Films that contain tantalum: calculated work function and density of states near the Fermi level

Below are the work function and density of states near the Fermi level for 13 films that contain tantalum. All values come from rev-vdW-DF2 calculations that I ran in CP2K 2026.2.

| crystal | crystal structure | film | work function (eV) | DOS within 0.2 eV of the Fermi level (states/eV per atom) |
|---|---|---|---|---|
| Hf2TaC3(010) | Immm | 9.1 Å | 3.850 | 0.2 |
| Zr2TaN3(10-10) | – | 8 Å, Ta at the surface | 4.032 | 0.3 |
| HfTa2C3(001) | I4/mmm | 13.5 Å | 3.928 | 0.3 |
| HfTaNbGe6(001) | – | 14 Å, Hf at the surface | 4.136 | 0.5 |
| TaNbWGe6(001) | – | 14 Å, W at the surface | 4.821 | 0.5 |
| Hf3Ta2W5C5(11-20) | – | 8 Å, Ta at the surface | 4.107 | 0.6 |
| Ta2NbGe6(001) | – | 14 Å, Ta at the surface | 4.704 | 0.6 |
| TaPtWSi2Ge(100) | – | 8 Å, Pt at the surface | 5.057 | 0.7 |
| TiTaNbGe6(001) | – | 14 Å, Ti at the surface | 4.462 | 0.7 |
| TaNb2Ru4W(010) | – | 12 Å, W at the surface | 5.017 | 0.9 |
| TaNb3Ru4(010) | – | 12 Å, Nb at the surface | 4.633 | 0.9 |
| TiTaNb2Ru4(010) | – | 12 Å, Ti at the surface | 3.883 | 1.1 |
| Hf2Ta3(100) | C2/m | 20.7 Å | 3.551 | 1.3 |

Work function and density of states near the Fermi level do not appear to be related in any obvious way here. Of all entries, Hf2Ta3(100) shows the highest density of states near the Fermi level (1.3 states/eV per atom), while Hf2TaC3(010) shows the lowest density of states near the Fermi level (0.2 states/eV per atom).